**Band gap, electron affinity and ionisation energy of films that contain oxygen**

For 14 films that contain oxygen, we calculated the band gap, electron affinity and ionisation energy with LDA as implemented in CP2K. The geometries come from an earlier relaxation with PBE.

| crystal | crystal structure | film | band gap (eV) | electron affinity (eV) | ionisation energy (eV) |
|---|---|---|---|---|---|
| MgCd3O4(010) | Cm | 5.3 Å | 1.078 | 4.950 | 6.03 |
| LaInCu2O4(010) | C2/m | 9.1 Å | 1.145 | 3.264 | 4.41 |
| Cs6IClO2(11-20) | P-6m2 | 8.1 Å | 1.148 | 1.440 | 2.59 |
| ZnO(110) | zinc blende | 6.5 Å | 1.338 | 5.093 | 6.43 |
| SiO2(010) | Cc | 8.8 Å | 1.736 | 5.161 | 6.90 |
| Cs2HgO2(110) | I4/mmm | 9.6 Å | 1.939 | 1.941 | 3.88 |
| TiSnPb2O6(010) | Amm2 | 8.0 Å | 2.100 | 3.620 | 5.72 |
| TiO2(100) | P4_2/mnm | 9.3 Å | 2.281 | 5.695 | 7.98 |
| KLaTi2O6(100) | I-42m | 11.1 Å | 2.283 | 3.992 | 6.28 |
| ScInO3(0001) | R-3 | 9.7 Å | 2.675 | 3.980 | 6.66 |
| LaYO3(010) | P2_1/m | 7.6 Å | 2.924 | 1.658 | 4.58 |
| LaBO3(010) | P2_1/m | 5.1 Å | 3.567 | 3.169 | 6.74 |
| PbSeO3(001) | P2_1/m | 6.4 Å | 3.567 | 2.585 | 6.15 |
| ScHO2(010) | Pnma | 8.1 Å | 3.834 | 2.116 | 5.95 |

There is a tendency for the ionisation energy to be higher where the electron affinity is larger. MgCd3O4(010) and LaBO3(010) run against this tendency. MgCd3O4(010) has the larger electron affinity of the two (4.950 eV against 3.169 eV), yet its ionisation energy is lower (6.03 eV against 6.74 eV).